## Crystals that contain zinc: volume per atom and density of states near the Fermi level

The table covers 6 crystals that contain zinc. Their volume per atom and density of states near the Fermi level were not measured but calculated, using OFR2 as implemented in VASP 6.6.1.

| crystal | volume per atom (Å³) | DOS within 0.2 eV of the Fermi level (states/eV per atom) |
|---|---|---|
| Zr2TiZn (P4/mmm) | 19.1 | 1.16 |
| BaZn2Ni (R3m) | 21.8 | 0.64 |
| Zn3SnO (Pm-3m) | 15.5 | 0.40 |
| Zn3Sn (Cu3Au type) | 17.3 | 0.36 |
| Zn2Si (antifluorite) | 16.4 | 0.21 |
| Zn3BN3 (P4/mmm) | 10.4 | 0.06 |

BaZn2Ni came out with the largest volume per atom (21.8 Å³), while Zn3BN3 had the smallest (10.4 Å³). A higher density of states near the Fermi level tended to go with a larger volume per atom in this table. An example that did not follow was Zr2TiZn against BaZn2Ni. The density of states near the Fermi level was 1.16 states/eV per atom for Zr2TiZn and 0.64 states/eV per atom for BaZn2Ni, yet the volume per atom of Zr2TiZn (19.1 Å³) was smaller than that of BaZn2Ni (21.8 Å³).